The table lists the Young's modulus, minimum direct gap and bulk modulus of 8 crystals of three elements, calculated with PBEsol+D3(BJ)-ATM in the unnamed code.

```
crystal	structure	Young's modulus (GPa)	minimum direct gap (eV)	bulk modulus (GPa)
YAlO3	Imma	270.81	4.36	207
YAlO3	cubic perovskite	374.90	3.42	222
ZrGeO4	I-4m2	149.16	3.49	185
CaMg2Sb2	P-3m1	74.28	1.42	47
NaMgAs	P4/nmm	58.94	1.19	39
Al3AsP2	P3m1	111.79	2.40	86
CaMg2Bi2	P-3m1	65.03	0.68	42
NaMgP	P4/nmm	65.40	1.83	43
```

The Young's modulus is highest for YAlO3 (cubic perovskite) (374.90 GPa) and lowest for NaMgAs (58.94 GPa). Without exception, the crystals appear in the same order whether they are sorted by Young's modulus or by bulk modulus. The 3 crystals that contain oxygen have a mean Young's modulus of 264.96 GPa. For the others, the mean is 75.09 GPa.